Calculated values, r2SCAN+rVV10+SOC in the unnamed code: band gaps for 11 crystals of four elements, one row per crystal. Geometries: relaxed earlier with PBE+D3(BJ), then kept fixed for these calculations. Mean atomic masses follow from the formulas alone.

```
crystal	structure	mean atomic mass (u)	band gap (eV)
NbWSeS3	P3m1	75	0.000
ZrHfSnSe6	P312	96	0.000
Ga2In2TeS3	R3m	74	0.000
YAgI2F2	R3m	81	0.902
PtSnSe2S2	C2/m	89	0.459
NaYI2F2	R3m	67	0.422
ZrSnSe2S2	P2/m	72	0.000
LiYI2F2	R3m	65	1.372
Ga2In2Te3S	R3m	98	0.390
KYI2F2	R3m	70	0.275
Ga2In2TeSe3	Cm	92	0.673
```

The series LiYI2F2 1.372 eV, NaYI2F2 0.422 eV, KYI2F2 0.275 eV shows the band gap going down with each step down the group. Sorting by the band gap does not bring the mean atomic mass into any recognisable order. Taking only the 4 crystals that contain fluorine, I get a mean band gap of 0.743 eV. The others give 0.217 eV.